We calculate the electron affinity, ionisation energy and band gap of 7 single layers with PBE+D4, using CP2K, and collect the results in the table below.

```
crystal   electron affinity (eV)  ionisation energy (eV)  band gap (eV)
B2PN                        3.32                   5.213           1.89
Bi2S3                       4.57                   6.028           1.46
Bi2Te3                      4.36                   5.383           1.02
Bi2Se3                      4.98                   5.927           0.95
As2Te2Se                    3.92                   4.868           0.95
BP                          4.42                   5.311           0.89
Sb2Te3                      4.24                   4.998           0.76
```

The ionisation energy and the electron affinity follow a common tendency, with a higher ionisation energy generally going with a larger electron affinity. B2PN departs from this trend: its ionisation energy is higher than that of As2Te2Se (5.213 eV against 4.868 eV), yet its electron affinity is smaller (3.32 eV against 3.92 eV). Crystals that contain bismuth, 3 in number, reach a mean electron affinity of 4.64 eV, while the others reach 3.98 eV.